The table lists the outward shift of the neighbours, maximum shift of a host atom, maximum gap near the Fermi level and defect formation energy of 11 point defects in crystals that contain germanium, calculated with r2SCAN in the unnamed code.

| crystal | crystal structure | defect | mean outward shift of neighbours (Å) | max. shift of a host atom (Å) | max. gap near the Fermi level (eV) | defect formation energy (eV) |
|---|---|---|---|---|---|---|
| Ti3GeO8 | C2/m | Ge vacancy, cell of 47 atoms | 0.2 | 0.2 | 2.316 | 11.37 |
| GeS | – | Ge-on-S antisite, sheet, cell of 32 atoms | 0.1 | 0.3 | 0.949 | 3.00 |
| SrAlGeH | P3m1 | Sr vacancy, cell of 35 atoms | 0.0 | 0.1 | 1.096 | 4.77 |
| SiGe4 | I-4m2 | Ge vacancy (site 2 of 5), cell of 49 atoms | -0.3 | 0.4 | 0.276 | 3.57 |
| Th2SiGeO8 | I-4m2 | Si vacancy, cell of 47 atoms | 0.1 | 0.1 | 3.826 | 16.27 |
| Ge2SiN4 | Cc | N vacancy (site 4 of 4), cell of 27 atoms | -0.1 | 0.2 | 0.874 | 2.78 |
| Si3GeO8 | C2 | O vacancy (site 3 of 4), cell of 23 atoms | -0.3 | 0.8 | 5.269 | 5.44 |
| Si2GeSnO8 | Cmmm | Si vacancy, cell of 23 atoms | 0.2 | 0.3 | 3.207 | 14.40 |
| SiGe3O8 | C2 | Ge vacancy (site 2 of 2), cell of 23 atoms | -0.4 | 0.7 | 2.046 | 11.96 |
| Mg2TiGeO6 | R3 | Mg vacancy (site 2 of 2), cell of 39 atoms | 0.1 | 0.1 | 3.551 | 9.72 |
| Si2Ge3Sn | I-4m2 | Sn-on-Ge antisite (next to 2 Si and 2 Sn), +1% biaxial strain in the (001) plane, cell of 54 atoms | 0.1 | 0.1 | 0.336 | 0.38 |

The maximum gap near the Fermi level ranges from 0.276 eV for the Ge vacancy in SiGe4 to 5.269 eV for the O vacancy in Si3GeO8. A higher defect formation energy is, for most entries, accompanied by a larger maximum gap near the Fermi level. The Si vacancy in Si2GeSnO8 and the O vacancy in Si3GeO8 run counter to this tendency. With 14.40 eV, the Si vacancy in Si2GeSnO8 has a higher defect formation energy than the O vacancy in Si3GeO8 with 5.44 eV, but a smaller maximum gap near the Fermi level: 3.207 eV compared with 5.269 eV. All defects considered are neutral. Their energies are given for exchange of atoms with the pure elements.